### Data on point defects in crystals that contain nitrogen: maximum atomic spin moment and gap between filled and empty levels

For each of 11 point defects in crystals that contain nitrogen, the table gives the maximum atomic spin moment and gap between filled and empty levels as calculated with SCAN in VASP 6.6.1. The geometries were taken from an earlier relaxation with r2SCAN.

| crystal | crystal structure | defect | max. spin moment of an atom (μB) | gap between filled and empty levels (eV) |
|---|---|---|---|---|
| AlGaIn2N4 | I-4 | 25% Cd | 0.25 | 0.000 |
| GaInN2 | P3m1 | Hg-doped, cell of 36 atoms | 0.17 | 0.000 |
| Hf3N4 | I-43d | N interstitial, cell of 29 atoms | 0.25 | 0.000 |
| AlN | wurtzite | 12.5% C | 0.34 | 0.044 |
| Ga4InN5 | I-4 | Ga interstitial, cell of 31 atoms | 0.14 | 0.122 |
| NaNO3 | R-3c | Hg-doped, cell of 40 atoms | 0.43 | 0.521 |
| ScAl2N3 | Cm | 8.33% C | 0.32 | 0.777 |
| Al6PN5 | Cm | Al vacancy (site 2 of 6), cell of 35 atoms | 0.50 | 0.780 |
| Si5GeN8 | Pm | 12.5% C | 0.39 | 0.792 |
| ScAlN2 | R3m | Al vacancy, cell of 27 atoms | 0.56 | 0.943 |
| SiGeN2O | P2_1 | 16.7% As | 0.39 | 1.352 |

The largest maximum atomic spin moment in the table belongs to the Al vacancy in ScAlN2, at 0.56 μB, and the smallest to the Ga interstitial in Ga4InN5, at 0.14 μB. Crystals with a larger gap between filled and empty levels tend to have a larger maximum atomic spin moment as well.

One departure from the tendency involves the Ga interstitial in Ga4InN5 and AlGaIn2N4 with 25% Cd. Although the Ga interstitial in Ga4InN5 has the larger gap between filled and empty levels of the two, at 0.122 eV against 0.000 eV, its maximum atomic spin moment of 0.14 μB is smaller than the 0.25 μB of AlGaIn2N4 with 25% Cd. For the 3 crystals that contain indium, the maximum atomic spin moment averages 0.19 μB. The remaining entries average 0.40 μB.